Crystals of space group P-6m2 that contain nitrogen: formation energy and lattice parameter a

For 14 crystals of space group P-6m2 that contain nitrogen we calculated the formation energy and lattice parameter a with rVV10, using Quantum ESPRESSO, and collected the results in the table below.

```
crystal    formation energy (eV/atom)  a (Å)
AlBN2                          -0.500  2.889
Al2B2SbN3                       1.973  3.803
Ga2PN                           0.378  3.662
BN                             -1.344  2.520
NbVN2                          -1.151  2.889
Al2B2P3N                        0.143  3.444
In2PN                           0.665  4.021
VWN2                           -0.741  2.852
B2PN                            0.098  2.934
TaVN2                          -1.155  2.887
BSbN2                           1.441  3.388
Al2B2AsN3                       1.257  3.319
AlN                            -1.118  3.159
MoBrN                           0.096  3.106
```

As a rule, the formation energy is higher where the lattice parameter a is larger. This is a tendency, not a strict law. Compare Ga2PN with BSbN2. Although Ga2PN has the larger lattice parameter a (3.662 Å, against 3.388 Å), its formation energy of 0.378 eV/atom is lower than the 1.441 eV/atom of BSbN2. Compare NbVN2 with VWN2 as well: NbVN2 has the larger lattice parameter a of the two, 2.889 Å against 2.852 Å, and still its formation energy, -1.151 eV/atom, is lower than the -0.741 eV/atom found for VWN2.